# Elastic constant C11 and bulk modulus across crystals of two elements

The elastic constant C11 and bulk modulus in this table come from TPSS calculations in VASP and cover 12 crystals of two elements.

| crystal | structure | C11 (GPa) | bulk modulus (GPa) |
|---|---|---|---|
| WO3 | ReO3 type | 636.9 | 243.2 |
| MgO | rock salt | 292.9 | 157.8 |
| WS3 | ReO3 type | 225.2 | 100.0 |
| AlAs | wurtzite | 129.0 | 70.8 |
| GaP | zinc blende | 127.8 | 79.3 |
| MgAg3 | Cu3Au type | 112.4 | 89.5 |
| GaAs | zinc blende | 103.4 | 63.9 |
| AlSb | wurtzite | 94.1 | 51.7 |
| InP | zinc blende | 86.6 | 60.1 |
| CdSe | zinc blende | 68.3 | 57.1 |
| BaCl2 | fluorite | 51.6 | 29.5 |
| BaI2 | fluorite | 37.1 | 19.3 |

Crystals with a higher bulk modulus mostly have a higher elastic constant C11 as well, though not in every case. One exception is MgAg3: its bulk modulus is higher than that of AlAs (89.5 GPa against 70.8 GPa), yet its elastic constant C11 is lower (112.4 GPa against 129.0 GPa). Bulk modulus ranges from 19.3 GPa for BaI2 up to 243.2 GPa for WO3.